### Crystals of three elements: band gap and mean nearest-neighbour distance

The following table reports calculated band gap and mean nearest-neighbour distance for 16 crystals of three elements. The calculations were made with GFN1-xTB, and tblite was used throughout.

| crystal | band gap (eV) | mean nearest-neighbour distance (Å) |
|---|---|---|
| Nb5Se2S2 (C2/m) | 0.000 | 2.586 |
| Si5Ge2Sn (R3m) | 0.000 | 2.438 |
| GeSiC2 (P6_3mc) | 3.015 | 1.942 |
| ZrSi3C4 (P3m1) | 0.884 | 1.963 |
| AuB3P3 (Pm) | 0.000 | 1.837 |
| NbMoS4 (P2/m) | 0.000 | 2.423 |
| Cu4BrCl3 (P4/mmm) | 0.305 | 2.757 |
| HfSi7C8 (P3m1) | 1.099 | 1.949 |
| LiInC12 (P6/mmm) | 0.000 | 1.622 |
| WMoSe4 (C2/m) | 1.264 | 2.535 |
| Si3Ge4Sn (I2_12_12_1) | 0.265 | 2.473 |
| Ge3SnC4 (Pm) | 0.534 | 1.793 |
| Si2GeN4 (I-42d) | 3.534 | 1.785 |
| TaMo3S8 (Imm2) | 0.000 | 2.447 |
| B7SbN8 (Cm) | 0.542 | 1.484 |
| Si5Ge2C (R3m) | 0.000 | 2.262 |

The mean nearest-neighbour distance and the band gap do not appear to be related in any systematic way here. Taking separately the 7 crystals that contain silicon, one obtains a mean band gap of 1.257 eV. The remaining crystals give 0.294 eV. The band gap of GeSiC2 is 3.015 eV, that of ZrSi3C4 is 0.884 eV, even though the two crystals hardly differ in mean nearest-neighbour distance (1.942 Å and 1.963 Å).